Results for crystals that contain bismuth: minimum optical phonon frequency and volume per atom

The table lists minimum optical phonon frequency and volume per atom for 13 crystals that contain bismuth. We compute all values with PBE in VASP 6.6.1.

| crystal | min. optical phonon at Γ (cm⁻¹) | volume per atom (Å³) |
|---|---|---|
| NiBiO3 (R3c) | 71 | 11.74 |
| BiAsO4 (Cmcm) | -102 | 16.28 |
| LaAl2BiO6 (R32) | -86 | 11.11 |
| TlBiS2 (R-3m) | 37 | 27.84 |
| Rb2AgBiCl6 (P4/mmm) | 12 | 33.68 |
| AlBi3N4 (P-43m) | -120 | 18.17 |
| NaBiS2 (P4/mmm) | -180 | 23.31 |
| Na6BiP (P-6m2) | 51 | 27.59 |
| LuBi2ClO4 (P4/mmm) | 53 | 16.99 |
| NaBiSe2 (P4/mmm) | -115 | 26.50 |
| GaBiO3 (P6_3/mmc) | 47 | 13.95 |
| NaBiTe2 (P4/mmm) | -93 | 32.40 |
| RhBi (NiAs type) | 96 | 21.62 |

Among these crystals, RhBi shows the highest minimum optical phonon frequency (96 cm⁻¹), while NaBiS2 shows the lowest (-180 cm⁻¹). Comparing the volume per atom with the minimum optical phonon frequency across the table reveals no clear pattern. Down one group of the periodic table the minimum optical phonon frequency increases step by step: NaBiS2 -180 cm⁻¹, NaBiSe2 -115 cm⁻¹, NaBiTe2 -93 cm⁻¹. With PBE, volumes are usually a little larger than measured, so densities are a little too low. The table lists imaginary frequencies as negative numbers. Where one appears, the structure is not stable in this form.